The table below lists distance to the site's neighbours, maximum gap near the Fermi level and change in volume per atom for 12 point defects in crystals that contain silicon. All values were calculated with PBEsol in VASP.

\begin{tabular}{lrrrrr}
\hline
crystal & crystal structure & defect & mean distance to neighbours (Å) & max. gap near the Fermi level (eV) & change in volume (\%) \\
\hline
CsRbSiAs2 & Ima2 & Se-doped, cell of 30 atoms & 2.512 & 0.9 & -0.1 \\
Ti2Pt2SiGe & R3m & B-doped, cell of 24 atoms & 2.487 & 0.8 & -1.3 \\
Si5Ge & Imm2 & 10\% As & 2.430 & 0.4 & 0.4 \\
SiGe3O8 & P2/m & 6.25\% Cl & 2.338 & 1.4 & 10.6 \\
Zr3SiO8 & Cmmm & Sb-doped, cell of 24 atoms & 2.120 & 0.9 & 0.5 \\
Si5GeN8 & Pm & 10\% Sb & 2.033 & 1.8 & 3.9 \\
Si3SnO8 & Pmmm & Sb-doped, cell of 36 atoms & 2.030 & 2.0 & 5.6 \\
SiC & wurtzite & Al-doped, cell of 36 atoms & 1.983 & 2.1 & 0.9 \\
Si2GeN4 & Cc & Al-doped, cell of 28 atoms & 1.879 & 3.0 & 1.5 \\
Si3Ge3N8 & R3 & 12.5\% C & 1.857 & 1.6 & 2.1 \\
SrSi6N8 & Imm2 & O-doped, cell of 30 atoms & 1.845 & 2.3 & 0.0 \\
SiGe5N8 & R-3m & B-doped, cell of 28 atoms & 1.723 & 2.1 & -3.4 \\
\hline
\end{tabular}

Among these crystals, SiGe3O8 with 6.25% Cl has the largest change in volume per atom (10.6 %) and B-doped SiGe5N8 the smallest (-3.4 %). No clear trend links the maximum gap near the Fermi level to the change in volume per atom within this table. For the 3 crystals that contain oxygen, the change in volume per atom averages 5.6 %. The other crystals average 0.4 %.